For 7 crystals with the cubic perovskite structure, the table gives band gap and lattice parameter a. The values come from SCAN calculations that I run in GPAW 26.7.0.

```
crystal	band gap (eV)	a (Å)
SrTiO3	2.309	3.91
HfSnO3	2.120	4.11
BaLiF3	7.347	3.98
HfPbO3	2.780	4.12
HfGeO3	1.662	4.07
CsCdH3	0.000	4.28
BaScO3	0.000	4.18
```

I see a tendency for the lattice parameter a to be smaller in crystals whose band gap is larger. Against this tendency, HfPbO3 has a larger band gap than HfGeO3 (2.780 eV against 1.662 eV) and yet a larger lattice parameter a (4.12 Å against 4.07 Å).

CsCdH3 has the largest lattice parameter a in the table, 4.28 Å, and SrTiO3 the smallest, 3.91 Å. Take HfGeO3 4.07 Å, HfSnO3 4.11 Å, HfPbO3 4.12 Å: one element moves down its group, and each step raises the lattice parameter a.